### Maximum shift of a host atom, maximum gap near the Fermi level and outward shift of the neighbours computed for point defects in crystals that contain silicon

Listed below are maximum shift of a host atom, maximum gap near the Fermi level and outward shift of the neighbours for 13 point defects in crystals that contain silicon. None of the values is measured, since all come from PBE calculations in VASP 6.6.1.

```
crystal    crystal structure                                             defect  max. shift of a host atom (Å)  max. gap near the Fermi level (eV)  mean outward shift of neighbours (Å)
HfSi3O8                   P2         Si vacancy (site 3 of 3), cell of 23 atoms                           0.33                                 4.4                                 0.187
Si5GeN8                   Pm         Si vacancy (site 5 of 5), cell of 27 atoms                           0.24                                 2.9                                 0.174
HfSiO4                  Cmmm         O vacancy (next to 1 Si), cell of 23 atoms                           0.18                                 1.4                                 0.127
HfSi2SnO8              I-4m2                       Sn vacancy, cell of 47 atoms                           0.20                                 2.6                                 0.126
Mg2SiGeO6                 R3         Mg vacancy (site 2 of 2), cell of 39 atoms                           0.13                                 4.2                                 0.084
Mg2TiSiO6                 R3                Mg-on-Ti antisite, cell of 40 atoms                           0.11                                 3.2                                 0.083
Si3GeO8                 Cmmm  Ge-on-Si antisite (site 1 of 2), cell of 24 atoms                           0.09                                 3.4                                 0.068
Hf2TiSiO8               Cmm2          O vacancy (site 3 of 4), cell of 23 atoms                           0.23                                 2.4                                 0.058
Zr2SiGeO8                I-4  Ge-on-Zr antisite (site 2 of 2), cell of 24 atoms                           0.10                                 1.6                                -0.033
Si2Ge                   P3m1  Si-on-Ge antisite (site 2 of 4), cell of 48 atoms                           0.05                                 0.5                                -0.041
SiO2                    Pbcn                        O vacancy, cell of 23 atoms                           0.08                                 2.9                                -0.042
Hf2SiSnO8               Cmm2          O vacancy (site 2 of 4), cell of 23 atoms                           0.70                                 2.6                                -0.106
SnSiO4                  P2_1                       Si vacancy, cell of 23 atoms                           0.77                                 0.9                                -0.225
```

- The maximum shift of a host atom ranges from 0.05 Å for the Si-on-Ge antisite in Si2Ge to 0.77 Å for the Si vacancy in SnSiO4.
- The maximum shift of a host atom varies without a clear dependence on the outward shift of the neighbours.
- Averaged over the 3 crystals that contain tin, the maximum shift of a host atom is 0.56 Å. For the rest of the table the mean is 0.15 Å.